## Calculated mean nearest-neighbour distance and elastic constant C44 of elemental crystals

Here we present mean nearest-neighbour distance and elastic constant C44 for 11 elemental crystals, all calculated with PBEsol in Quantum ESPRESSO.

| crystal | structure | mean nearest-neighbour distance (Å) | C44 (GPa) |
|---|---|---|---|
| Sb | Pm-3m | 3.061 | 9.20 |
| La | hcp | 3.657 | 9.21 |
| Tl | bcc | 3.326 | 13.16 |
| As | Pm-3m | 2.692 | 25.61 |
| Mg | bcc | 3.078 | 32.27 |
| Tc | hcp | 2.686 | 147.40 |
| Mn | bcc | 2.388 | 149.09 |
| Tc | fcc | 2.708 | 199.83 |
| Ru | hcp | 2.629 | 209.78 |
| Re | fcc | 2.744 | 229.72 |
| C | diamond | 1.540 | 575.79 |

The mean nearest-neighbour distance and the elastic constant C44 broadly move in opposite directions: where the mean nearest-neighbour distance is larger, the elastic constant C44 is mostly lower. Re and Tc (hcp) go against this trend: Re has the larger mean nearest-neighbour distance of the two (2.744 Å against 2.686 Å), yet its elastic constant C44 is higher (229.72 GPa against 147.40 GPa). Tl and Sb do not follow the tendency either, since Tl has the larger mean nearest-neighbour distance (3.326 Å vs. 3.061 Å) while its elastic constant C44 is higher than that of Sb (13.16 GPa vs. 9.20 GPa). At the two ends of the elastic constant C44 range sit C, with 575.79 GPa, and Sb, with 9.20 GPa.